Crystals that contain nitrogen and their minimum direct gaps

I ran 9 crystals that contain nitrogen through SIESTA 5.4.2 at the PBE level. The table gives their minimum direct gaps. The structures were relaxed with r2SCAN before these calculations. I didn't calculate the mean atomic mass. It's taken from the formula of each crystal.

| crystal | structure | mean atomic mass (u) | minimum direct gap (eV) |
|---|---|---|---|
| YScAl2N4 | P4mm | 30.48 | 0.19 |
| Ge3Sn3N8 | C2 | 49.01 | 0.67 |
| LaZrNO2 | Pmma | 55.23 | 1.37 |
| WN2 | P-6m2 | 70.62 | 1.44 |
| Zr3N4 | I-43d | 47.10 | 1.63 |
| ScIn2N3 | Cmc2_1 | 52.77 | 1.79 |
| Hf3N4 | I-43d | 84.50 | 1.90 |
| HfSi5N8 | I-4 | 30.78 | 3.47 |
| Ba3Si6N2O12 | P-3 | 34.80 | 5.15 |

Of all these crystals, Ba3Si6N2O12 has the largest minimum direct gap and YScAl2N4 the smallest. The values are 5.15 eV and 0.19 eV. There is no clear trend between mean atomic mass and minimum direct gap in these crystals. For HfSi5N8 the mean atomic mass is 30.78 u, for YScAl2N4 it is 30.48 u, so nearly the same. The minimum direct gap is 3.47 eV for HfSi5N8 but 0.19 eV for YScAl2N4.

Keep in mind that some of these crystals exist only on paper. The calculations do not tell us whether all of them can be made.